The table below covers 8 crystals of space group I-42d. The formation energy, elastic constant C13, basal-plane lattice thermal conductivity at 300 K and elastic constant C12 in it were calculated with PBEsol, using the unnamed plane-wave code.

| crystal | formation energy (eV/atom) | C13 (GPa) | basal-plane lattice thermal conductivity at 300 K (W/(m K)) | C12 (GPa) |
|---|---|---|---|---|
| CdPbP2 | 0.113 | 46.40 | 14.60 | 47 |
| AlGaBi2 | 0.083 | 32.64 | 13.91 | 33 |
| CuInS2 | -0.520 | 66.05 | 11.45 | 65 |
| InCuTe2 | -0.220 | 42.01 | 8.64 | 43 |
| CdGeAs2 | -0.055 | 48.52 | 6.56 | 48 |
| In2BiAs | -0.053 | 36.01 | 3.98 | 36 |
| AgGaS2 | -0.531 | 62.62 | 1.79 | 65 |
| Hg2SeS | -0.203 | 50.48 | 1.03 | 50 |

A crystal with a higher elastic constant C12 here usually has a lower formation energy, though it isn't a strict rule. Against the trend, CdPbP2 has a higher elastic constant C12 than In2BiAs, 47 GPa against 36 GPa, and a formation energy that is higher, 0.113 eV/atom against -0.053 eV/atom. Likewise for CdGeAs2 and InCuTe2: CdGeAs2 comes with the higher elastic constant C12 (48 GPa versus 43 GPa), and still the formation energy of CdGeAs2 is higher than that of InCuTe2, -0.055 eV/atom as opposed to -0.220 eV/atom. Take the 3 crystals that contain sulfur. Their mean formation energy is -0.418 eV/atom. For the remaining crystals it's -0.026 eV/atom. For formation energy, the two ends are CdPbP2 at 0.113 eV/atom and AgGaS2 at -0.531 eV/atom.